**Calculated band gap and effective electron mass for crystals that contain tin**

I ran 12 crystals that contain tin through VASP 6.6.1 at the TPSS level. The table gives their band gap and effective electron mass. Before these runs, the structures were relaxed with a different method, r2SCAN. I didn't calculate the mean atomic mass. It's taken from the formula of each crystal.

| crystal | structure | band gap (eV) | mean atomic mass (u) | electron mass (mₑ) |
|---|---|---|---|---|
| ZrSnPb2O6 | P4/mmm | 2.39 | 72.0 | 0.277 |
| Sn4Se7S | C2 | 1.54 | 88.3 | 0.268 |
| TiSiSnO6 | P1 | 3.67 | 32.3 | 1.211 |
| KYSn2O6 | P4/mmm | 1.81 | 46.1 | 0.226 |
| KScSn2O6 | Amm2 | 1.54 | 41.7 | 0.239 |
| Cd2SnPb2Se5 | R3m | 0.35 | 115.3 | 0.172 |
| GeSn2N4 | P2_1/m | 0.62 | 52.3 | 0.125 |
| Hf3SnS8 | P2 | 0.37 | 75.9 | 0.601 |
| SnSiO4 | I4_1md | 2.67 | 35.1 | 0.280 |
| HfSnPb2O6 | Pmm2 | 2.78 | 80.8 | 0.334 |
| CdSi2SnO6 | C2/c | 3.08 | 38.3 | 1.740 |
| GeSn3O8 | Immm | 1.18 | 46.4 | 0.192 |

Crystals with a larger effective electron mass mostly have a larger band gap as well. It's a tendency, not a rule. KYSn2O6 and Hf3SnS8 are a counterexample. With 0.601 mₑ against 0.226 mₑ, Hf3SnS8 has the larger effective electron mass. But its band gap is smaller: 0.37 eV, against 1.81 eV for KYSn2O6.